## Calculated formation energy, density of states near the Fermi level and net spin moment per atom for crystals that contain nickel

The workflow computed formation energy, density of states near the Fermi level and net spin moment per atom for 8 crystals that contain nickel. It used PBE as the method and VASP as the program. The results are collected in the following table. The mean atomic mass is fixed by the composition. The calculations play no part in it.

| crystal | structure | formation energy (eV/atom) | mean atomic mass (u) | DOS within 0.2 eV of the Fermi level (states/eV per atom) | net moment per atom (μB) |
|---|---|---|---|---|---|
| AlCo2Ni | P-6m2 | -0.06 | 51 | 1.19 | 0.834 |
| TmNi2B2C | I4/mmm | -0.48 | 53 | 1.36 | 0.239 |
| Fe4Ni | Fmmm | 0.01 | 56 | 1.03 | 2.070 |
| Mn3FeNi4 | Cmmm | -0.01 | 57 | 0.80 | 2.066 |
| FeNi | WC type | 0.01 | 57 | 0.88 | 1.605 |
| MnFe2Ni3Pd2 | Pmm2 | -0.05 | 69 | 0.93 | 1.547 |
| Fe2Ni3Pd2Ru | Pmm2 | 0.05 | 75 | 1.08 | 1.169 |
| Fe2NiPt | P3m1 | 0.02 | 91 | 1.02 | 1.606 |

Sorting by density of states near the Fermi level gives a rough picture of the net spin moment per atom. Crystals with a higher density of states near the Fermi level mostly have a smaller net spin moment per atom. Compare Fe4Ni with FeNi. The density of states near the Fermi level is 1.03 states/eV per atom for Fe4Ni and 0.88 states/eV per atom for FeNi, so it is higher for Fe4Ni. The net spin moment per atom is 2.070 μB for Fe4Ni and 1.605 μB for FeNi, which is larger for Fe4Ni. For Fe4Ni, the net spin moment per atom is 2.070 μB. No other crystal in the table reaches this value. At the other end, TmNi2B2C has the smallest net spin moment per atom, 0.239 μB.

Some of the crystals listed exist only on paper. These calculations cannot show whether all of them can be made.